Survey of densities of states near the Fermi level in crystals of space group Cmcm

Calculations with HSE06 in the unnamed plane-wave code gave the densities of states near the Fermi level of the 9 crystals of space group Cmcm shown below. The geometries come from an earlier relaxation with r2SCAN. The column of mean atomic mass derives from composition alone.

```
crystal	mean atomic mass (u)	DOS within 0.2 eV of the Fermi level (states/eV per atom)
MnPbO2	74	0.14
Ni2W	100	0.28
CaCu2Sn2	81	0.28
Pt2W	191	0.31
TiGe	60	0.36
W3Mo	162	0.36
YGe	81	0.39
TaGe	127	0.45
V3Mo	62	1.01
```

Sorting by density of states near the Fermi level gives no consistent order in mean atomic mass. V3Mo shows the highest density of states near the Fermi level of the set, 1.01 states/eV per atom, and MnPbO2 the lowest, 0.14 states/eV per atom.